The table lists the density and mean nearest-neighbour distance of 10 crystals of space group I4/mcm, calculated with revTPSS in VASP 6.6.1.

| crystal | density (g/cm³) | mean nearest-neighbour distance (Å) |
|---|---|---|
| InTlSe2 | 7.143 | 2.83 |
| Zr2Rh | 8.139 | 2.79 |
| Hf2Rh | 13.483 | 2.75 |
| GaTlSe2 | 6.939 | 2.64 |
| Ti2Rh | 6.851 | 2.62 |
| MnGe2 | 7.799 | 2.51 |
| TaV4Si3 | 7.229 | 2.45 |
| TiV4Si3 | 5.339 | 2.44 |
| MnSi2 | 5.059 | 2.38 |
| SrTiO3 | 5.032 | 2.11 |

As a rule, the mean nearest-neighbour distance is larger for the crystals whose density is higher. Hf2Rh departs from the tendency relative to InTlSe2: a higher density (13.483 g/cm³ against 7.143 g/cm³) with a smaller mean nearest-neighbour distance (2.75 Å against 2.83 Å). Likewise, MnGe2 and GaTlSe2 do not follow the tendency: although the density of MnGe2 (7.799 g/cm³) is higher than that of GaTlSe2 (6.939 g/cm³), the mean nearest-neighbour distance of MnGe2 (2.51 Å) is smaller than that of GaTlSe2 (2.64 Å).